Here you will find 8 crystals of space group P-42_1m with their volume per atom, band gap and density, each value calculated using r2SCAN as implemented in the unnamed plane-wave code.

| crystal | volume per atom (Å³) | band gap (eV) | density (g/cm³) |
|---|---|---|---|
| SrCaZrTiO6 | 12.5 | 2.51 | 4.816 |
| La2Si3N4O3 | 13.0 | 3.29 | 4.975 |
| GeSnSe4 | 25.8 | 0.00 | 5.444 |
| VSnO4 | 10.9 | 0.79 | 5.932 |
| WMoO4 | 11.1 | 0.00 | 8.572 |
| RuWO4 | 10.8 | 0.30 | 8.921 |
| HfWO4 | 11.9 | 0.00 | 9.922 |
| TaWO4 | 11.5 | 0.00 | 10.361 |

Looking down the table, you will see that a smaller band gap mostly comes with a higher density, although not in every case. There are exceptions, RuWO4 among them. Its density (8.921 g/cm³) is higher than that of GeSnSe4 (5.444 g/cm³), while its band gap (0.30 eV) is larger than that of GeSnSe4 (0.00 eV). The 4 crystals that contain tungsten have a mean band gap of 0.07 eV. The others average 1.65 eV.